**Refractive index, Young's modulus, density and Debye temperature of crystals that contain oxygen**

Here 6 crystals that contain oxygen appear with their refractive index, Young's modulus, density and Debye temperature, each computed with PBEsol using VASP 6.6.1.

```
crystal             long-wavelength refractive index  Young's modulus (GPa)  density (g/cm³)  elastic Debye temperature (K)
Sr3ZrTi2O9 (P-3m1)                             2.376                 262.40            5.237                            637
Zr3HfO8 (P-4m2)                                2.341                 199.41            7.285                            481
LiPbBO4 (I-4)                                  2.151                  87.84            5.856                            351
ScAlO3 (C2/m)                                  1.952                 201.51            3.551                            695
Mg3ZnGe2O8 (R-3m)                              1.919                 236.78            4.811                            673
SrMgO4 (P2_1/c)                                1.841                 125.95            4.091                            501
```

In most pairs of crystals, the one with the higher Debye temperature has the lower density. Compare Sr3ZrTi2O9 with SrMgO4: Sr3ZrTi2O9 has the higher Debye temperature (637 K versus 501 K) but the higher density (5.237 g/cm³ versus 4.091 g/cm³). The density ranges from 3.551 g/cm³ for ScAlO3 to 7.285 g/cm³ for Zr3HfO8.